# Survey of density, mean nearest-neighbour distance and minimum direct gap across crystals that contain aluminium

Listed below are the density, mean nearest-neighbour distance and minimum direct gap of 7 crystals that contain aluminium, as obtained from calculations at the PBEsol+D3 level with GPAW. The mean atomic mass given in the table is not a calculated quantity. It follows directly from the chemical formula.

```
crystal             density (g/cm³)  mean nearest-neighbour distance (Å)  minimum direct gap (eV)  mean atomic mass (u)
AlIn2Sb2As (I-4m2)            5.337                                2.646                    0.181                    96
Al2PBr (R3m)                  2.734                                2.478                    0.764                    41
Al2HgS4 (spinel)              4.784                                2.420                    1.464                    55
Al2GaPN2 (P2_1)               3.780                                1.990                    2.653                    30
AlCl3 (C2/m)                  2.602                                2.318                    5.047                    33
GaAlAs2 (P-4m2)               4.523                                2.447                    1.092                    62
ZnAlGaSe4 (I-4)               4.963                                2.404                    1.902                    68
```

An inverse relation between minimum direct gap and mean nearest-neighbour distance is apparent. Crystals whose minimum direct gap is larger generally have a smaller mean nearest-neighbour distance, though not in every case. An exception is AlCl3. Its minimum direct gap (5.047 eV) is larger than that of Al2GaPN2 (2.653 eV), yet its mean nearest-neighbour distance, 2.318 Å, is larger than the 1.990 Å of Al2GaPN2. With a minimum direct gap of 5.047 eV, AlCl3 stands at the top of the set. AlIn2Sb2As stands at the bottom, with 0.181 eV.